This entry collects calculated values of the minimum direct gap and formation energy for 10 crystals of space group Cm. All calculations were carried out in VASP at the r2SCAN level.

| crystal | minimum direct gap (eV) | formation energy (eV/atom) |
|---|---|---|
| Si7SnC8 | 2.0 | -0.162 |
| GaB3P4 | 1.0 | -0.316 |
| MgCd6Te6Se | 1.3 | -0.656 |
| Al3GaSe6 | 1.5 | -0.859 |
| Hf4TeSe2S5 | 0.3 | -1.635 |
| Ga3InO6 | 2.4 | -1.954 |
| ScAlGa2O6 | 3.8 | -2.771 |
| ZrHf2Pb3O9 | 3.5 | -2.827 |
| Lu2AlGaO6 | 3.9 | -3.144 |
| LaLuY2O6 | 4.7 | -3.812 |

Of all entries, the formation energy is highest for Si7SnC8 and lowest for LaLuY2O6, the values being -0.162 eV/atom and -3.812 eV/atom respectively. Taken as a whole, the data suggest that a higher formation energy is usually accompanied by a smaller minimum direct gap. The tendency does not hold for Si7SnC8 and Hf4TeSe2S5. With a formation energy of -0.162 eV/atom, Si7SnC8 exceeds Hf4TeSe2S5 (-1.635 eV/atom) in this respect, but its minimum direct gap of 2.0 eV is larger than that of Hf4TeSe2S5, which is 0.3 eV. The 5 crystals that contain oxygen have a mean formation energy of -2.902 eV/atom, against -0.726 eV/atom for the remaining entries.